Elemental crystals: calculated elastic constant C12, Poisson's ratio, Debye temperature and elastic constant C11

For 6 elemental crystals, the elastic constant C12, Poisson's ratio, Debye temperature and elastic constant C11 listed in the table are results of calculations carried out with UPET at the PET-MAD-S 1.6 level.

| crystal | C12 (GPa) | Poisson's ratio | elastic Debye temperature (K) | C11 (GPa) |
|---|---|---|---|---|
| Re (fcc) | 185.3 | 0.2330 | 407.35 | 517.69 |
| Ge (Pm-3m) | 25.2 | 0.2758 | 303.02 | 163.96 |
| Au (fcc) | 106.7 | 0.4119 | 141.73 | 140.42 |
| Al (fcc) | 67.5 | 0.3335 | 442.50 | 115.25 |
| Hf (fcc) | 71.4 | 0.3380 | 171.60 | 85.87 |
| Pb (hcp) | 40.1 | 0.4363 | 76.26 | 54.01 |

The data suggest that the Debye temperature is generally lower in crystals whose Poisson's ratio is higher. One departure from the trend concerns Al and Re. Although the Poisson's ratio of Al is higher, at 0.3335 compared with 0.2330, its Debye temperature is higher, 442.50 K against 407.35 K.